Covered here: 13 crystals of space group P3m1 that contain sulfur, each with its lattice parameter a, formation energy and elastic constant C11 as calculated by PBE+D3(BJ) in GPAW 26.7.0.

| crystal | a (Å) | formation energy (eV/atom) | C11 (GPa) |
|---|---|---|---|
| In2SeS | 3.945 | −0.543 | 70.11 |
| GaIn5Se5S | 3.958 | −0.509 | 70.43 |
| Ga4Te2SeS | 3.900 | −0.435 | 81.32 |
| Ga4TeSeS2 | 3.777 | −0.542 | 93.53 |
| Al4TeSeS2 | 3.726 | −0.643 | 95.07 |
| Al4Se3S | 3.685 | −0.712 | 96.55 |
| Ga2SeS | 3.694 | −0.640 | 100.52 |
| Al2SeS | 3.640 | −0.779 | 101.62 |
| ZrTiSe2S2 | 3.558 | −1.374 | 119.30 |
| ZrHf2Se5S | 3.708 | −1.397 | 122.26 |
| TiSn2SeS5 | 3.598 | −0.776 | 129.35 |
| SiSeS | 3.375 | −0.514 | 182.65 |
| NbWSe2S2 | 3.284 | −0.878 | 193.29 |

Across the table, lattice parameter a mostly falls as elastic constant C11 increases, so a higher elastic constant C11 tends to mean a smaller lattice parameter a. For ZrHf2Se5S (elastic constant C11 122.26 GPa, lattice parameter a 3.708 Å) and Al4Se3S (elastic constant C11 96.55 GPa, lattice parameter a 3.685 Å), the tendency fails: the higher elastic constant C11 belongs to ZrHf2Se5S, yet its lattice parameter a is larger. Along the series Al2SeS 101.62 GPa, Ga2SeS 100.52 GPa, In2SeS 70.11 GPa, only one element changes, moving down its group, and the elastic constant C11 falls at each step.